Surface energy, work function and band gap of films with (11-20) faces that contain selenium

Values of surface energy, work function and band gap for 12 films with (11-20) faces that contain selenium. They were calculated in VASP 6.6.1 with PBEsol.

| crystal | crystal structure | film | surface energy (J/m²) | work function (eV) | band gap (eV) |
|---|---|---|---|---|---|
| CoSe(11-20) | NiAs type | 8.9 Å | 0.65 | 4.8 | 0.0 |
| Pb4SeS3(11-20) | R-3m | 6.3 Å | 0.62 | 4.3 | 0.0 |
| Ni2SeS(11-20) | P-6m2 | 3.5 Å | 0.29 | 4.8 | 0.0 |
| Fe2TeSe(11-20) | P-6m2 | 3.9 Å | 0.49 | 4.5 | 0.0 |
| SnPb4Se5(11-20) | R-3m | 6.4 Å | 0.54 | 4.1 | 0.0 |
| TiSnSe(11-20) | P3m1 | 8.4 Å | 1.01 | 4.5 | 0.0 |
| CoPtSeO(11-20) | R3m | 4.6 Å | 0.83 | 5.1 | 0.0 |
| NaCrSe2(11-20) | R-3m | 7.4 Å | 0.73 | 4.1 | 0.0 |
| ZrHfSe4(11-20) | R-3m | 9.9 Å | 0.01 | 4.9 | 0.0 |
| PdSe(11-20) | NiAs type | 3.8 Å | 0.54 | 4.7 | 0.0 |
| Pb2TeSe(11-20) | R-3m | 6.7 Å | 0.54 | 4.4 | 0.0 |
| In3TeSeS(11-20) | P3m1 | 4.1 Å | 0.27 | 4.7 | 0.0 |

No clear trend connects work function with surface energy for these crystals.